**Volume per atom, minimum optical phonon frequency and shear modulus of crystals of space group Imm2**

For 9 crystals of space group Imm2 I computed the volume per atom, minimum optical phonon frequency and shear modulus with GFN1-xTB. The calculations were carried out in tblite 0.8.0, and the table summarizes the results.

| crystal | volume per atom (Å³) | min. optical phonon at Γ (cm⁻¹) | shear modulus (GPa) |
|---|---|---|---|
| Al5AsP4 | 21.455 | 74.92 | 36.4 |
| Al2GaAs3 | 22.437 | 61.34 | 28.6 |
| Ga5AsP4 | 22.762 | 63.69 | 37.4 |
| AlGaInP3 | 23.144 | 66.52 | 33.4 |
| Ga3In2AsP4 | 23.774 | 49.22 | 32.7 |
| SiGe9 | 24.115 | 55.53 | 34.3 |
| Si2Ge3Sn | 24.597 | 51.68 | 33.8 |
| Si3GeSn2 | 25.510 | 10.11 | 24.5 |
| In5AsP4 | 26.865 | 35.70 | 23.2 |

- On the whole, the minimum optical phonon frequency rises with the shear modulus: where the shear modulus is higher, the minimum optical phonon frequency is mostly higher too.
- The trend breaks down for SiGe9 relative to AlGaInP3. Its shear modulus is higher, at 34.3 GPa against 33.4 GPa, but its minimum optical phonon frequency is lower, at 55.53 cm⁻¹ against 66.52 cm⁻¹.
- A further exception is found for Si2Ge3Sn and Al2GaAs3: Si2Ge3Sn has the higher shear modulus (33.8 GPa against 28.6 GPa), yet its minimum optical phonon frequency of 51.68 cm⁻¹ is lower than the 61.34 cm⁻¹ of Al2GaAs3.
- At 37.4 GPa, the shear modulus of Ga5AsP4 is the highest in the table. The lowest shear modulus, 23.2 GPa, belongs to In5AsP4.
- The shear modulus does not vary monotonically along the series Al5AsP4 36.4 GPa, Ga5AsP4 37.4 GPa, In5AsP4 23.2 GPa, in which a single element moves down its group.